Here we look at 19 indium-doped crystals. Their change in volume per atom and distance to the site's neighbours were calculated with PBE in VASP and are given in the table.

```
crystal    crystal structure                      defect  change in volume (%)  mean distance to neighbours (Å)
SrNb2PbO6             P4/mmm  In-doped, cell of 40 atoms                 -0.23                            2.955
ZnCd3O4                P-43m  In-doped, cell of 32 atoms                  2.01                            2.109
MgNi2O4               I4_1/a  In-doped, cell of 28 atoms                  2.69                            2.074
Zn3CdSe4               P-43m  In-doped, cell of 32 atoms                  1.57                            2.672
Sc3Al2N5                R-3m  In-doped, cell of 40 atoms                  2.40                            2.247
Au5Sn                    R32  In-doped, cell of 24 atoms                 -0.32                            2.978
MnHgTe2                P-4m2  In-doped, cell of 32 atoms                  0.70                            2.891
ZnCd2S3                 P3m1  In-doped, cell of 36 atoms                  2.21                            2.677
Ge3N4                  Fd-3m  In-doped, cell of 28 atoms                  3.56                            2.093
VO2                 P4_2/mnm  In-doped, cell of 24 atoms                  3.71                            2.150
Cd2SnO4                 Imma  In-doped, cell of 28 atoms                  0.34                            2.166
CdPb3S4                 R-3m  In-doped, cell of 32 atoms                  0.59                            2.849
Au                       bcc  In-doped, cell of 32 atoms                  0.70                            2.880
LiTlPd2               I4/mmm  In-doped, cell of 32 atoms                 -0.49                            2.842
GaAl3As4                  Pm  In-doped, cell of 32 atoms                  1.32                            2.640
CaF2                    Pnma  In-doped, cell of 24 atoms                  1.88                            2.420
SiSn3O8                 Cmmm  In-doped, cell of 24 atoms                  1.46                            2.149
WSi2                  P6_222  In-doped, cell of 27 atoms                  2.62                            2.731
CdGeN2                   R3m  In-doped, cell of 28 atoms                  0.77                            2.150
```

Of the crystals in the table, In-doped VO2 has the largest change in volume per atom, at 3.71 %, and In-doped LiTlPd2 has the smallest change in volume per atom, at -0.49 %. As a rule of thumb for this table, the distance to the site's neighbours is smaller in crystals whose change in volume per atom is larger. In-doped WSi2 and In-doped CdGeN2 go against this. Although In-doped WSi2 has the larger change in volume per atom of the two, 2.62 % against 0.77 %, its distance to the site's neighbours is larger, 2.731 Å against 2.150 Å. Averaged over the 3 crystals that contain tin, the change in volume per atom is 0.49 %. For the rest it is 1.63 %.